**Crystals of three elements compared by elastic constant C33 and volume per atom**

For a first look at crystals of three elements, the table shows the elastic constant C33 and volume per atom of 14 of them, as calculated with PET-MAD-S 1.6 in UPET.

```
crystal,structure,C33 (GPa),volume per atom (Å³)
K2PbBr6,P4/mnc,27,34.071
Sr2LiPt,R3m,36,32.912
Cd2PCl,P3m1,39,27.798
Li4AgI5,R-3m,45,27.313
Na4LiH5,I4/mmm,50,12.631
Li4AgBr5,I4/mmm,53,21.603
Zn5Te4Se,I-4,70,27.273
NaAgCl2,P4/mmm,71,21.811
MgZnSe2,P-4m2,74,24.472
Si5Sn3C6,R3m,125,14.724
PtSnO2,R-3m,328,14.428
VRuGe,P-6m2,368,13.955
Sc4AlN5,I4/m,400,10.728
MoTeO6,P4/mmm,560,13.597
```

The elastic constant C33 runs from 27 GPa for K2PbBr6 up to 560 GPa for MoTeO6. Crystals with a higher elastic constant C33 mostly have a smaller volume per atom. Here is one case that does not fit: the elastic constant C33 is 74 GPa for MgZnSe2 and 50 GPa for Na4LiH5, while the volume per atom is 24.472 Å³ for MgZnSe2 and 12.631 Å³ for Na4LiH5, so MgZnSe2 has the larger volume per atom of the two. We can split the table into two groups: 4 crystals that contain lithium, with a mean elastic constant C33 of 46 GPa, and the rest, with a mean of 206 GPa.